Here we give the maximum zone-centre phonon frequency without LO shift, shear modulus, transverse speed of sound and density for 8 crystals that contain mercury. These are calculated values, obtained with Stillinger-Weber in LAMMPS.

<table>
<tr><th>crystal</th><th>structure</th><th>max. phonon at Γ, no LO shift (cm⁻¹)</th><th>shear modulus (GPa)</th><th>transverse speed of sound (km/s)</th><th>density (g/cm³)</th></tr>
<tr><td>Zn5HgTeS5</td><td>P3m1</td><td>463.0</td><td>13.4</td><td>1.6</td><td>5.1</td></tr>
<tr><td>Cd4HgSe4S</td><td>R3m</td><td>357.6</td><td>29.9</td><td>2.2</td><td>6.1</td></tr>
<tr><td>Cd5HgTe3Se3</td><td>Cm</td><td>234.3</td><td>22.6</td><td>1.9</td><td>6.2</td></tr>
<tr><td>Zn2HgTe3</td><td>P3m1</td><td>271.3</td><td>18.1</td><td>1.7</td><td>6.6</td></tr>
<tr><td>CdHgSeS</td><td>Pmm2</td><td>354.2</td><td>28.1</td><td>2.1</td><td>6.7</td></tr>
<tr><td>HgCdTe2</td><td>R3m</td><td>198.0</td><td>17.1</td><td>1.6</td><td>7.0</td></tr>
<tr><td>Hg6Te5S</td><td>P-4m2</td><td>320.3</td><td>15.4</td><td>1.4</td><td>8.1</td></tr>
<tr><td>Hg4Te2SeS</td><td>R3m</td><td>323.6</td><td>16.2</td><td>1.4</td><td>8.1</td></tr>
</table>

Averaged over the 4 crystals that contain cadmium, the transverse speed of sound is 2.0 km/s. For the remaining crystals the mean is 1.5 km/s. Crystals with a higher transverse speed of sound tend to have a higher shear modulus as well, though not without exceptions. The trend has exceptions. Zn5HgTeS5 has a higher transverse speed of sound than Hg4Te2SeS (1.6 km/s against 1.4 km/s), yet its shear modulus, 13.4 GPa, is lower than that of Hg4Te2SeS, 16.2 GPa.